## Table of volume per atom, density of states near the Fermi level and lattice parameter c for crystals with the hcp structure

SIESTA 5.4.2 was used with revPBE to calculate the volume per atom, density of states near the Fermi level and lattice parameter c of 12 crystals with the hcp structure. The table gives the results.

```
crystal,volume per atom (Å³),DOS within 0.2 eV of the Fermi level (states/eV per atom),c (Å)
Ni,11.006,2.1,4.091
Rh,14.342,1.8,4.407
Mo,16.319,1.3,4.915
Ir,14.704,1.2,4.464
Ti,17.742,1.1,4.675
Ru,13.925,0.8,4.312
Hf,22.828,0.8,5.088
Al,16.488,0.4,4.733
Mg,23.419,0.4,5.170
Cu,12.247,0.3,4.225
Ag,18.250,0.3,4.823
Zn,14.153,0.2,4.420
```

The volume per atom tends to follow the lattice parameter c. It is mostly larger where the lattice parameter c is larger. Check Mo and Ti for yourself. Mo has the larger lattice parameter c (4.915 Å, against 4.675 Å for Ti), yet its volume per atom (16.319 Å³) is smaller than that of Ti (17.742 Å³). Mg has the largest lattice parameter c in the table, at 5.170 Å. Ni has the smallest, at 4.091 Å.